Volume per atom, density and band gap for crystals of space group I-4m2 that contain phosphorus

Here we look at 13 crystals of space group I-4m2 that contain phosphorus. Their volume per atom, density and band gap were calculated with PBE, using CP2K, and are collected in the table.

| crystal | volume per atom (Å³) | density (g/cm³) | band gap (eV) |
|---|---|---|---|
| B3Sb2P | 16.112 | 5.272 | 0.354 |
| In5SbAs2P2 | 29.815 | 5.055 | 0.000 |
| GaIn2As2P | 26.747 | 4.969 | 0.000 |
| In5As2P3 | 27.929 | 4.857 | 0.000 |
| Ga5SbAs2P2 | 23.882 | 4.743 | 0.184 |
| Ga3SbP2 | 23.800 | 4.569 | 0.267 |
| Ga2InP3 | 22.765 | 4.221 | 0.906 |
| AlGa2As2P | 22.827 | 4.210 | 1.020 |
| Al2InSbP2 | 25.673 | 3.800 | 0.838 |
| Al2GaAs2P | 22.741 | 3.706 | 1.285 |
| AlGa2P3 | 20.950 | 3.426 | 1.723 |
| Al2GaAsP2 | 21.795 | 3.309 | 1.623 |
| Al5SbAs2P2 | 23.669 | 3.287 | 1.054 |

- Looking down the density column, the largest value belongs to B3Sb2P (5.272 g/cm³) and the smallest to Al5SbAs2P2 (3.287 g/cm³).
- Here the band gap and the density tend to move in opposite directions.
- A case that runs against it is B3Sb2P, whose band gap of 0.354 eV exceeds the 0.000 eV of In5As2P3, while its density of 5.272 g/cm³ is higher than the value for In5As2P3, 4.857 g/cm³.
- In the series Al5SbAs2P2 3.287 g/cm³, Ga5SbAs2P2 4.743 g/cm³, In5SbAs2P2 5.055 g/cm³, only one element changes, and the density increases every time it is replaced by the next heavier one.
- Splitting the table helps: the 6 crystals that contain aluminium average 3.623 g/cm³ in density, while the others average 4.812 g/cm³.